**Computed minimum optical phonon frequency, maximum zone-centre phonon frequency without LO shift and lattice parameter a of selected crystals of space group Fm-3m that contain barium**

The table below lists the minimum optical phonon frequency, maximum zone-centre phonon frequency without LO shift and lattice parameter a of 12 crystals of space group Fm-3m that contain barium. All values were calculated with SevenNet-l3i5 in SevenNet.

| crystal | min. optical phonon at Γ (cm⁻¹) | max. phonon at Γ, no LO shift (cm⁻¹) | a (Å) |
|---|---|---|---|
| K3Ba | 66.31 | 139.10 | 10.4959 |
| Ba2TiNbO6 | 108.99 | 620.08 | 8.1921 |
| Ba2TiRuO6 | 118.87 | 672.22 | 8.0900 |
| Ba2MgTeO6 | 116.96 | 682.09 | 8.2361 |
| Ba2TiPbO6 | 55.88 | 686.78 | 8.3851 |
| BaSrTa2O6 | 68.58 | 698.74 | 8.2000 |
| Ba2VInO6 | 100.39 | 725.15 | 8.2357 |
| Ba2TiSnO6 | 116.37 | 726.76 | 8.2212 |
| Ba2HfTiO6 | 114.33 | 752.19 | 8.2337 |
| Ba2ZrSnO6 | 60.30 | 759.18 | 8.4348 |
| Ba2YNbO6 | -83.79 | 769.61 | 8.5639 |
| Ba2TaRuO6 | 109.49 | 771.63 | 8.2120 |

Crystals with a larger lattice parameter a mostly have a lower minimum optical phonon frequency, though this is a tendency and not a strict rule. Compare Ba2MgTeO6 with BaSrTa2O6. Although Ba2MgTeO6 has the larger lattice parameter a (8.2361 Å versus 8.2000 Å), its minimum optical phonon frequency of 116.96 cm⁻¹ is higher than the 68.58 cm⁻¹ of BaSrTa2O6. Looking at the lattice parameter a column, the largest value is 10.4959 Å for K3Ba and the smallest is 8.0900 Å for Ba2TiRuO6. The phonon table uses negative numbers to denote imaginary frequencies. Where one occurs, the conclusion is that the structure is not stable in the form given.